**The mean nearest-neighbour distance, extinction coefficient at 589 nm and reflectance at 589 nm of crystals of space group P4/mmm**

The table below lists the mean nearest-neighbour distance, extinction coefficient at 589 nm and reflectance at 589 nm of 19 crystals of space group P4/mmm, as calculated with PBEsol in VASP 6.6.1.

```
crystal	mean nearest-neighbour distance (Å)	extinction coefficient at 589 nm	reflectance at 589 nm (%)
ZrGe2SnO6	2.1770	0.118	29.2
Ba2ZrTiO6	2.1798	0.043	20.6
NbSnPb2O6	2.1822	0.251	12.5
SrCaSn2O6	2.1877	0.001	13.8
HfSnPb2O6	2.2070	0.000	22.1
Ba2ZrHfO6	2.2535	0.000	15.5
CsZn4AsN2	2.3116	0.751	35.9
CaMg2PN	2.3121	0.659	33.3
FeRuSi4	2.3538	1.905	43.6
RuSi2	2.3740	1.325	38.7
FeNi6Sn	2.4828	4.202	67.7
MnNi6Sn	2.4882	4.315	66.4
Mn4Al5Co	2.5303	2.833	50.9
Mn4Al5Ni	2.5423	2.777	50.1
CsCd4AsN2	2.5480	1.315	36.6
Mn4Ga5Ni	2.5689	2.890	50.8
AgRu	2.6157	4.692	71.9
CoAg	2.6366	3.355	62.1
AgPt	2.7719	3.860	66.6
```

As a rule, though not always, the crystals whose reflectance at 589 nm is higher are also those whose extinction coefficient at 589 nm is higher. The tendency has exceptions. One is HfSnPb2O6, which has a higher reflectance at 589 nm than NbSnPb2O6 (22.1 % against 12.5 %) but an extinction coefficient at 589 nm of 0.000, lower than the 0.251 of NbSnPb2O6. Of all the crystals listed, AgRu has the highest reflectance at 589 nm (71.9 %) and NbSnPb2O6 the lowest (12.5 %). Dividing the table into the 6 crystals that contain oxygen and those that do not gives mean reflectance at 589 nm values of 18.9 % and 51.9 % respectively. Calculations of this kind do not show whether all of these crystals can actually be made, and some of them exist only on paper.